Computed mean nearest-neighbour distance and density of elemental crystals

Here we gather the calculated mean nearest-neighbour distance and density of 11 elemental crystals. Every value was obtained with PBEsol using VASP.

```
crystal        mean nearest-neighbour distance (Å)  density (g/cm³)
Ge (hcp)                                    2.9108            6.583
Sn (diamond)                                2.8306            5.643
Ge (diamond)                                2.4570            5.282
Bi (Cmce)                                   3.2925           11.245
La (I4/mmm)                                 3.5555            6.811
Ge (Pm-3m)                                  2.6663            6.362
Pd (bcc)                                    2.6703           12.056
Ce (fcc)                                    3.2293            9.771
Mo (P6/mmm)                                 2.5330           10.178
In (I4_1/amd)                               3.0388            7.181
Zn (fcc)                                    2.7176            7.650
```

Of all the crystals in the table, Pd has the highest density, at 12.056 g/cm³, whereas Ge (diamond) has the lowest density, at 5.282 g/cm³. Knowing the mean nearest-neighbour distance of a crystal in this table tells us little about its density, since the two are not related in any evident way. A close similarity in mean nearest-neighbour distance does not guarantee one in density. Ge (Pm-3m) (2.6663 Å) and Pd (2.6703 Å) are a case in point, with a density of 6.362 g/cm³ and 12.056 g/cm³.